**Table of electron affinity and mean nearest-neighbour distance for a set of sheets that contain iodine**

This table brings together the electron affinity and mean nearest-neighbour distance of 9 sheets that contain iodine. The numbers come from calculations with r2SCAN+D3(BJ) in GPAW.

| crystal | form | electron affinity (eV) | mean nearest-neighbour distance (Å) |
|---|---|---|---|
| CuI | parallel, I over Cu | 2.610 | 2.5928 |
| ZnI2 | single layer | 2.950 | 2.6248 |
| LiAuI4 | single layer | 5.404 | 2.7037 |
| HgI2 | single layer | 4.154 | 2.8385 |
| MgI2 | 2 layers | 2.438 | 2.9255 |
| GeI2 | single layer | 3.604 | 3.0058 |
| SbI3 | single layer | 3.866 | 3.0362 |
| CaI2 | single layer | 2.681 | 3.1411 |
| PbI2 | parallel, I over a deeper I | 3.732 | 3.2431 |

Across this set, knowing the mean nearest-neighbour distance of a crystal says little about its electron affinity. At the top of the range, the mean nearest-neighbour distance of PbI2 is largest, at 3.2431 Å. At the bottom sits CuI, with 2.5928 Å.